### Table of elastic constant C33, elastic constant C44, formation energy and density for crystals of three elements

The table lists the elastic constant C33, elastic constant C44, formation energy and density of 6 crystals of three elements, as calculated with MACE-MPA-0 in MACE.

```
crystal   structure  C33 (GPa)  C44 (GPa)  formation energy (eV/atom)  density (g/cm³)
Cu9Pt2Rh     P4/mmm      187.9       90.3                      −0.084            11.44
Fe6AuPt      P4/mmm      189.0       89.7                       0.033            11.34
Co2CuW         P3m1      270.0       56.2                       0.256            11.94
LiGaO2     P4_12_12      154.1       46.7                      −2.155             3.85
Ge2SnPb       P-4m2       48.8       19.2                       0.141             6.45
In4CuPd        I422       92.4       17.0                      −0.210             8.50
```

Crystals with a higher elastic constant C33 tend to have a higher density as well. An exception is formed by Fe6AuPt and Cu9Pt2Rh: Fe6AuPt has the higher elastic constant C33 (189.0 GPa against 187.9 GPa), yet its density is lower (11.34 g/cm³ against 11.44 g/cm³). Among the crystals listed, Co2CuW has the highest elastic constant C33, at 270.0 GPa, and Ge2SnPb the lowest, at 48.8 GPa.